### Point defects in crystals that contain tantalum: gap between filled and empty levels and maximum atomic spin moment

The table below lists the gap between filled and empty levels and maximum atomic spin moment of 11 point defects in crystals that contain tantalum, all calculated with r2SCAN in VASP.

```json
[
  {"crystal": "KTaO3", "crystal structure": "cubic perovskite", "defect": "K vacancy, cell of 34 atoms", "gap between filled and empty levels (eV)": 0.00, "max. spin moment of an atom (μB)": 0.1},
  {"crystal": "LaYTa2O8", "crystal structure": "C2", "defect": "Cu interstitial, cell of 25 atoms", "gap between filled and empty levels (eV)": 0.34, "max. spin moment of an atom (μB)": 0.2},
  {"crystal": "ScTaPb2O6", "crystal structure": "Pmm2", "defect": "16.7% Cl", "gap between filled and empty levels (eV)": 0.00, "max. spin moment of an atom (μB)": 0.2},
  {"crystal": "YScTa2O8", "crystal structure": "P2", "defect": "Hf-doped, cell of 48 atoms", "gap between filled and empty levels (eV)": 0.00, "max. spin moment of an atom (μB)": 0.2},
  {"crystal": "Sr2TaAlO6", "crystal structure": "Fm-3m", "defect": "Zn-doped, cell of 40 atoms", "gap between filled and empty levels (eV)": 0.00, "max. spin moment of an atom (μB)": 0.2},
  {"crystal": "TaCu3Se4", "crystal structure": "P-43m", "defect": "Cu-on-Ta antisite, cell of 32 atoms", "gap between filled and empty levels (eV)": 0.00, "max. spin moment of an atom (μB)": 0.2},
  {"crystal": "Ta2O5", "crystal structure": "Cmmm", "defect": "25% Pd", "gap between filled and empty levels (eV)": 0.14, "max. spin moment of an atom (μB)": 0.3},
  {"crystal": "TaNbAl2O8", "crystal structure": "Cm", "defect": "4.17% P", "gap between filled and empty levels (eV)": 1.39, "max. spin moment of an atom (μB)": 0.3},
  {"crystal": "Y2TaNbO8", "crystal structure": "C2", "defect": "P-doped, cell of 24 atoms", "gap between filled and empty levels (eV)": 0.97, "max. spin moment of an atom (μB)": 0.3},
  {"crystal": "ScTaO4", "crystal structure": "P2_1", "defect": "12.5% N", "gap between filled and empty levels (eV)": 1.30, "max. spin moment of an atom (μB)": 0.5},
  {"crystal": "Ta2NiO6", "crystal structure": "P4_2/mnm", "defect": "Cu-doped, cell of 36 atoms", "gap between filled and empty levels (eV)": 0.78, "max. spin moment of an atom (μB)": 1.7}
]
```

Crystals with a larger gap between filled and empty levels mostly have a larger maximum atomic spin moment as well. Not every pair follows this. Although TaNbAl2O8 with 4.17% P has a larger gap between filled and empty levels than Cu-doped Ta2NiO6 (1.39 eV against 0.78 eV), its maximum atomic spin moment is smaller (0.3 μB against 1.7 μB).